Here we give the mean nearest-neighbour distance, formation energy and density of 9 crystals that contain rhenium. The values come from PBE calculations in Quantum ESPRESSO.

| crystal | mean nearest-neighbour distance (Å) | formation energy (eV/atom) | density (g/cm³) |
|---|---|---|---|
| ReW4 (C2/m) | 2.7303 | 0.0457 | 19.3 |
| ReMo3 (Pm-3n) | 2.5778 | 0.0041 | 12.5 |
| FePt2Re (Pmmm) | 2.6860 | −0.0699 | 18.1 |
| ReMoB2 (I4_1md) | 2.0913 | −0.2900 | 12.3 |
| Ta2RuRe (Heusler) | 2.7591 | −0.3636 | 16.7 |
| ZrRe2 (P6_3/mmc) | 2.7598 | −0.3661 | 14.6 |
| YFe2ReSi2 (Cmmm) | 2.4984 | −0.4458 | 8.2 |
| NbReP (Pnma) | 2.5093 | −0.5517 | 11.6 |
| ReW2O9 (Cmmm) | 1.8999 | −1.9491 | 6.4 |

ZrRe2 has the largest mean nearest-neighbour distance in the table, 2.7598 Å. ReW2O9 has the smallest, 1.8999 Å. As a rule, the mean nearest-neighbour distance is larger where the density is higher. The rule does not always hold. Among the departures from this tendency is ReW4. Its density of 19.3 g/cm³ exceeds the 14.6 g/cm³ of ZrRe2, whereas its mean nearest-neighbour distance (2.7303 Å) is smaller than the 2.7598 Å found for ZrRe2.